The table lists the minimum direct gap and density of 11 crystals that contain indium, calculated with r2SCAN+rVV10 in VASP.

| crystal | structure | minimum direct gap (eV) | density (g/cm³) |
|---|---|---|---|
| InBN2 | P-62m | 1.518 | 5.228 |
| GaIn3P4 | P-43m | 1.258 | 4.646 |
| Ga3InAsP3 | P3m1 | 1.063 | 4.638 |
| Sc2GaInN4 | Cmmm | 1.062 | 6.091 |
| YSc2InN4 | I4/mmm | 1.057 | 5.773 |
| GaInSe3 | R3m | 0.797 | 5.488 |
| InTe | P-6m2 | 0.719 | 5.600 |
| GaInTe2 | P6_3mc | 0.633 | 5.509 |
| GaInTe2 | R3m | 0.595 | 5.508 |
| GaIn4As3P2 | Imm2 | 0.518 | 5.223 |
| Ga2InSbP2 | Imm2 | 0.451 | 4.991 |

The values gave no indication of a clear link between the density and the minimum direct gap. Averaged over the 3 crystals that contain nitrogen, the minimum direct gap was 1.212 eV. The remaining crystals averaged 0.754 eV. For InBN2 and GaIn4As3P2, the density was almost equal (5.228 g/cm³ against 5.223 g/cm³), whereas the minimum direct gap differed clearly (1.518 eV against 0.518 eV). Whether every crystal considered here can be synthesised was not addressed by these calculations, and some of them are known only in theory.